A table of change in volume per atom, distance to the site's neighbours and density of states near the Fermi level for point defects in crystals that contain sulfur

This table covers 8 point defects in crystals that contain sulfur. The change in volume per atom, distance to the site's neighbours and density of states near the Fermi level shown for each were computed with LDA, and the runs were done in CP2K.

| crystal | crystal structure | defect | change in volume (%) | mean distance to neighbours (Å) | DOS within 0.4 eV of the Fermi level (states/eV per atom) |
|---|---|---|---|---|---|
| VS2 | CdI2 type | 25% Sb | 11.57 | 2.7794 | 0.69 |
| NiS | R3m | 16.7% Cl | 3.84 | 2.5325 | 0.60 |
| TeS3 | Im-3m | I-doped, cell of 32 atoms | 0.85 | 2.8215 | 0.58 |
| Ti2SeS | Imm2 | 25% Te | 3.57 | 2.6087 | 0.37 |
| Ti2Se3S | P3m1 | Te-doped, cell of 24 atoms | 2.08 | 2.7218 | 0.32 |
| TiMoSe2S2 | P3m1 | P-doped, cell of 24 atoms | −0.30 | 2.3804 | 0.30 |
| VMoSe3S | P3m1 | 16.7% P, −1% biaxial strain in the (0001) plane | −5.14 | 2.2699 | 0.24 |
| TiS2 | CdI2 type | 16.7% Sc, +3% biaxial strain in the (0001) plane | −0.48 | 2.5061 | 0.23 |

The distance to the site's neighbours spans from 2.2699 Å for VMoSe3S with 16.7% P to 2.8215 Å for I-doped TeS3. Crystals with a larger distance to the site's neighbours mostly have a higher density of states near the Fermi level as well, though the trend is not strict. One exception is Te-doped Ti2Se3S, with a distance to the site's neighbours of 2.7218 Å and a density of states near the Fermi level of 0.32 states/eV per atom, compared with NiS with 16.7% Cl, with a distance to the site's neighbours of 2.5325 Å and a density of states near the Fermi level of 0.60 states/eV per atom. Its distance to the site's neighbours is larger, but its density of states near the Fermi level is lower. Averaged over the 4 crystals that contain selenium, the distance to the site's neighbours is 2.4952 Å. For the rest of the table it is 2.6599 Å.